### Band gap, ionisation energy and electron affinity of films that contain sulfur

The following table contains calculated values: the band gap, ionisation energy and electron affinity of 12 films that contain sulfur, obtained with HSE06@PBE in GPAW. The geometries entering these calculations come from an earlier relaxation with LDA.

\begin{tabular}{lrrrrr}
\hline
crystal & crystal structure & film & band gap (eV) & ionisation energy (eV) & electron affinity (eV) \\
\hline
Na2SO4(010) & Fddd & 11.9 Å & 6.37 & 7.85 & 1.49 \\
Zn2SeS(11-20) & P3m1 & 3.8 Å & 3.95 & 6.72 & 2.77 \\
MgZn2S3(010) & Cm & 11.5 Å & 3.90 & 6.77 & 2.87 \\
Zn3SeS2(100) & Imm2 & 3.8 Å & 3.90 & 6.70 & 2.80 \\
Zn4SeS3(11-20) & P3m1 & 5.7 Å & 3.84 & 6.83 & 2.99 \\
Zn2GeS4(101) & I-42m & 9.3 Å & 3.78 & 6.96 & 3.18 \\
K2S(111) & antifluorite & 4.2 Å & 2.81 & 3.89 & 1.08 \\
Cd2SeS(100) & Pmn2\_1 & 6.3 Å & 2.81 & 6.50 & 3.69 \\
In2S3(0001) & R-3c & 5.8 Å & 2.36 & 6.46 & 4.10 \\
ZrSnS4(110) & Imma & 5.1 Å & 1.91 & 6.57 & 4.66 \\
ZnS(10-10) & P6\_3mc & 4.3 Å & 1.87 & 5.60 & 3.73 \\
K2PtS2(010) & Immm & 10.3 Å & 1.31 & 4.79 & 3.49 \\
\hline
\end{tabular}

In general, a higher ionisation energy goes together with a larger band gap. Compare Zn2GeS4(101) with Zn2SeS(11-20). The ionisation energy is higher for Zn2GeS4(101) (6.96 eV, against 6.72 eV), while the band gap of Zn2GeS4(101) is smaller (3.78 eV, against 3.95 eV). A further exception is found when ZrSnS4(110) is compared with K2S(111): ZrSnS4(110) has the higher ionisation energy (6.57 eV against 3.89 eV), yet its band gap is smaller than that of K2S(111) (1.91 eV against 2.81 eV). The ionisation energy is highest for Na2SO4(010), at 7.85 eV, and lowest for K2S(111), at 3.89 eV.